## A table of band gap, electron affinity and ionisation energy for films that contain potassium

The following table collects band gap, electron affinity and ionisation energy for 8 films that contain potassium. These are calculated values, obtained with PBE using GPAW. The crystal structures were relaxed beforehand with PBEsol, a different method from the one used for these values.

| crystal | crystal structure | film | band gap (eV) | electron affinity (eV) | ionisation energy (eV) |
|---|---|---|---|---|---|
| K2HfSb2S6(10-10) | P-3 | 5.9 Å | 0.925 | 3.4 | 4.3 |
| KTlBr2(11-20) | P-3m1 | 9.0 Å | 3.172 | 2.3 | 5.4 |
| KNaSe(110) | half-Heusler | 12.9 Å | 1.855 | 2.1 | 4.0 |
| RbKCl2(11-20) | R-3m | 6.8 Å | 3.897 | 1.5 | 5.4 |
| K2SiF6(110) | Fm-3m | 5.7 Å | 6.565 | 1.5 | 8.0 |
| KNaF2(11-20) | R-3m | 8.7 Å | 4.755 | 1.0 | 5.8 |
| K2MgH2F2(001) | I4/mmm | 19.9 Å | 3.504 | 0.8 | 4.3 |
| KF(001) | rock salt | 21.2 Å | 5.027 | 0.7 | 5.7 |

The ionisation energy of K2SiF6(110), 8.0 eV, is the highest in the table, while that of KNaSe(110), 4.0 eV, is the lowest. If we compare the band gap with the ionisation energy, we see a general tendency for a larger band gap to come with a higher ionisation energy. KNaSe(110) and K2HfSb2S6(10-10) are one example that goes against this tendency. KNaSe(110) has the larger band gap (1.855 eV against 0.925 eV), but its ionisation energy is lower: 4.0 eV against 4.3 eV.